Summary of shear modulus and volume per atom for crystals that contain titanium

This memo covers 11 crystals that contain titanium. Their shear modulus and volume per atom were calculated with MACE using MACE-MPA-0, and the results are tabulated below.

```
crystal	structure	shear modulus (GPa)	volume per atom (Å³)
TiNb3	Fm-3m	6.6	18.006
TiTaNb2	P4mm	12.2	17.954
HfTiZnPd	P4mm	26.2	17.116
Ti7Al4Cu3	P4mm	54.4	15.431
Lu2TiNbO7	Cm	34.4	15.056
TiCo2RuSi8	Pmm2	47.6	14.206
Sr2TiPbO6	Fm-3m	68.9	13.889
TiTaSiC	R3m	60.5	13.530
TiCoNiSnO6	R3	72.5	11.098
HfTiNb2N4	Pmm2	166.2	10.678
Ti2W2C3N	Fmm2	132.3	10.308
```

For volume per atom, the extremes are TiNb3 at 18.006 Å³ and Ti2W2C3N at 10.308 Å³, the former being the largest and the latter the smallest in the table. The data suggest that the shear modulus is generally lower for crystals with a larger volume per atom. Ti7Al4Cu3 and Lu2TiNbO7 are an exception: the volume per atom of Ti7Al4Cu3 is larger (15.431 Å³ against 15.056 Å³), but its shear modulus of 54.4 GPa is higher than that of Lu2TiNbO7 (34.4 GPa).